### Results for crystals that contain phosphorus: formation energy, elastic constant C13 and elastic constant C12

This entry records the formation energy, elastic constant C13 and elastic constant C12 of 9 crystals that contain phosphorus. The values came from MACE-MPA-0 calculations run in MACE. The mean atomic mass in the table was not calculated in these runs. It follows from the formula.

<table>
<tr><th>crystal</th><th>structure</th><th>formation energy (eV/atom)</th><th>C13 (GPa)</th><th>mean atomic mass (u)</th><th>C12 (GPa)</th></tr>
<tr><td>AlIn4As3P2</td><td>R3m</td><td>-0.277</td><td>37.72</td><td>77.3</td><td>47</td></tr>
<tr><td>SrCd2P2</td><td>P-3m1</td><td>-0.608</td><td>33.58</td><td>74.9</td><td>43</td></tr>
<tr><td>BaNi2AsP</td><td>P4mm</td><td>-0.653</td><td>62.38</td><td>72.1</td><td>24</td></tr>
<tr><td>LaCuPS</td><td>P4/nmm</td><td>-1.071</td><td>79.76</td><td>66.4</td><td>28</td></tr>
<tr><td>LaCu2PS2</td><td>I4/mmm</td><td>-0.486</td><td>27.31</td><td>60.2</td><td>43</td></tr>
<tr><td>Zn2InPN4</td><td>I-4</td><td>-0.284</td><td>113.87</td><td>41.6</td><td>108</td></tr>
<tr><td>Sc2AlGa3P5N</td><td>P31m</td><td>-0.524</td><td>60.95</td><td>41.2</td><td>56</td></tr>
<tr><td>BP</td><td>wurtzite</td><td>-0.400</td><td>42.83</td><td>20.9</td><td>94</td></tr>
<tr><td>AlB4PN4</td><td>R3m</td><td>-0.685</td><td>134.98</td><td>15.7</td><td>150</td></tr>
</table>

The table showed a tendency for the elastic constant C12 to be lower in crystals whose mean atomic mass was higher. AlIn4As3P2 and LaCuPS were one exception. Although AlIn4As3P2 had the higher mean atomic mass (77.3 u, against 66.4 u for LaCuPS), its elastic constant C12 of 47 GPa was higher than the 28 GPa of LaCuPS.